Distance to the site's neighbours and maximum atomic spin moment in point defects in crystals that contain sulfur, computed values

This table holds the distance to the site's neighbours and maximum atomic spin moment of 11 point defects in crystals that contain sulfur. The numbers come from PBE calculations run in GPAW.

| crystal | crystal structure | defect | mean distance to neighbours (Å) | max. spin moment of an atom (μB) |
|---|---|---|---|---|
| MoSeS | – | 12.5% P, sheet | 2.400 | 0.13 |
| GaS | – | 12.5% As, sheet | 2.405 | 0.16 |
| SnS2 | – | As-doped, sheet, cell of 36 atoms | 2.745 | 0.17 |
| W2MoSeS5 | – | Br-doped, sheet, cell of 27 atoms | 2.699 | 0.36 |
| CeAsS | P4/nmm | 25% Se | 2.925 | 0.59 |
| LiYS2 | R-3m | 14.3% Ti | 2.552 | 0.65 |
| MoS2 | – | 25% Fe, sheet | 2.354 | 1.95 |
| In2FeS4 | spinel | 25% Co | 2.379 | 3.22 |
| ZnS | wurtzite | 25% Fe | 2.342 | 3.23 |
| MnGa2S4 | – | Fe-doped, sheet, cell of 28 atoms | 2.286 | 3.78 |
| Ga2NiS4 | – | Mn-doped, sheet, cell of 28 atoms | 2.362 | 4.03 |

- Crystals with a larger distance to the site's neighbours tend to have a smaller maximum atomic spin moment.
- Take CeAsS with 25% Se and MoSeS with 12.5% P. The distance to the site's neighbours of CeAsS with 25% Se is larger (2.925 Å vs. 2.400 Å), but its maximum atomic spin moment is larger (0.59 μB vs. 0.13 μB). This goes against the trend.
- Likewise, Br-doped W2MoSeS5 does not follow the trend when set against GaS with 12.5% As. Its distance to the site's neighbours is larger (2.699 Å versus 2.405 Å). But its maximum atomic spin moment is larger (0.36 μB versus 0.16 μB).
- The distance to the site's neighbours is largest for CeAsS with 25% Se (2.925 Å) and smallest for Fe-doped MnGa2S4 (2.286 Å).